# Table of band gap and effective electron mass for crystals of space group Amm2

For 6 crystals of space group Amm2, the band gap and effective electron mass were calculated with rSCAN in Quantum ESPRESSO. The results are listed in the table below. Before these calculations, the structures had been relaxed with a different method, r2SCAN. The mean atomic mass is obtained from the formula alone and is not an outcome of the calculations.

```
crystal    band gap (eV)  electron mass (mₑ)  mean atomic mass (u)
Zr3HfO8             4.68                 0.8                  48.3
CsNbO3              4.13                 1.4                  54.8
BaCaTi2O6           2.59                 0.7                  36.9
CaZn3O4             1.66                 0.3                  37.5
Zr3HfS8             1.15                 0.2                  59.1
Zn3CdO4             0.74                 0.2                  46.6
```

- Of the crystals listed, Zr3HfO8 has the largest band gap, 4.68 eV, and Zn3CdO4 has the smallest, 0.74 eV.
- In most of the table, where the effective electron mass is larger, the band gap is larger as well.
- CsNbO3 and Zr3HfO8 run against this tendency. Although the effective electron mass of CsNbO3 is larger, 1.4 mₑ as against 0.8 mₑ, its band gap (4.13 eV) is smaller than that of Zr3HfO8 (4.68 eV).